This table holds maximum gap near the Fermi level and maximum atomic spin moment of 20 point defects in crystals that contain nitrogen, each computed with HSEsol using VASP. The crystal structures had been relaxed with PBE before these calculations.

| crystal | crystal structure | defect | max. gap near the Fermi level (eV) | max. spin moment of an atom (μB) |
|---|---|---|---|---|
| YAl2GaN4 | P3m1 | N vacancy (next to 3 Al and 1 Ga), cell of 31 atoms | 2.26 | 0.06 |
| ScAlInN3 | P3m1 | N vacancy (next to 3 In and 3 Sc), cell of 23 atoms | 1.67 | 0.12 |
| Zr2BrN2Cl | – | Bi-doped, sheet, cell of 24 atoms | 2.16 | 0.12 |
| Mg2SiGeN4 | Pc | N vacancy (site 3 of 4), cell of 31 atoms | 1.84 | 0.15 |
| AlN | wurtzite | Sn-doped, cell of 36 atoms | 3.35 | 0.19 |
| AlGa5N6 | Cm | 10% Zn | 2.51 | 0.20 |
| Al2GaIn3N6 | P3m1 | Si-doped, cell of 36 atoms | 0.52 | 0.21 |
| GaAlN2 | P3m1 | Cd-doped, cell of 32 atoms | 2.63 | 0.23 |
| ScGaN2 | R-3m | Ga vacancy, +1% biaxial strain in the (0001) plane, cell of 27 atoms | 2.18 | 0.30 |
| SiGeSnN4 | Pm | Ga-doped, cell of 28 atoms | 1.71 | 0.31 |
| Si3Ge3N8 | P-6 | C-doped, cell of 28 atoms | 2.07 | 0.40 |
| NaH2N | Fddd | C-doped, cell of 32 atoms | 2.96 | 0.40 |
| Ge3N4 | I-43d | C-doped, cell of 28 atoms | 2.27 | 0.41 |
| Ge2SiN4 | R3m | Si vacancy (6-fold site), cell of 27 atoms | 0.80 | 0.49 |
| Zr3N4 | Fd-3m | Zr vacancy (4-fold site), cell of 27 atoms | 0.40 | 0.50 |
| Si2GeN4 | Cc | Ge vacancy, cell of 27 atoms | 2.31 | 0.56 |
| Si2Ge3SnN8 | Pm | Ge vacancy (site 2 of 3), cell of 27 atoms | 1.05 | 0.67 |
| Sn3N4 | P6_3/m | Sn vacancy, cell of 27 atoms | 0.63 | 0.67 |
| Si3N4 | P6_3/m | Si vacancy, cell of 27 atoms | 4.03 | 0.78 |
| BN | wurtzite | Ti-doped, cell of 48 atoms | 2.35 | 0.84 |

This table shows no consistent relation between the maximum atomic spin moment and the maximum gap near the Fermi level. The Si vacancy in Si3N4 has the largest maximum gap near the Fermi level (4.03 eV), the Zr vacancy in Zr3N4 the smallest (0.40 eV). Mean maximum gap near the Fermi level: 1.13 eV for the 3 crystals that contain tin, 2.14 eV for the rest.